The table lists the maximum shift of a host atom and outward shift of the neighbours of 10 point defects in crystals that contain indium, calculated with PBEsol in VASP 6.6.1.

```
crystal    crystal structure                                      defect  max. shift of a host atom (Å)  mean outward shift of neighbours (Å)
ScAlIn2O6              P-6m2         In-on-Al antisite, cell of 40 atoms                           0.19                                   0.2
Sc5InN6                P-3m1  Sc vacancy (site 1 of 3), cell of 35 atoms                           0.17                                   0.2
Y2Sc2InN5               C2/m          Y-on-Sc antisite, cell of 30 atoms                           0.08                                   0.1
Sr2Al7In                C222                Sr vacancy, cell of 29 atoms                           0.14                                   0.0
InAlSb2                P-4m2         Al-on-In antisite, cell of 32 atoms                           0.12                                  −0.1
GaInBiAs                 R3m         As-on-Bi antisite, cell of 28 atoms                           0.20                                  −0.2
In3Sb2P                 Imm2          P-on-Sb antisite, cell of 30 atoms                           0.23                                  −0.2
InP              zinc blende                In vacancy, cell of 31 atoms                           0.22                                  −0.2
AlIn3SbP3                R3m                Sb vacancy, cell of 31 atoms                           0.53                                  −0.3
In5Sb2P3                  Cm  Sb vacancy (site 2 of 2), cell of 29 atoms                           0.64                                  −0.4
```

Averaged over the 3 crystals that contain scandium, the outward shift of the neighbours is 0.2 Å. The remaining crystals average −0.2 Å. As a rule, a larger maximum shift of a host atom goes with a smaller outward shift of the neighbours in this table. One exception: the In-on-Al antisite in ScAlIn2O6 has a larger maximum shift of a host atom than the Al-on-In antisite in InAlSb2 (0.19 Å against 0.12 Å), while its outward shift of the neighbours is larger (0.2 Å against −0.1 Å).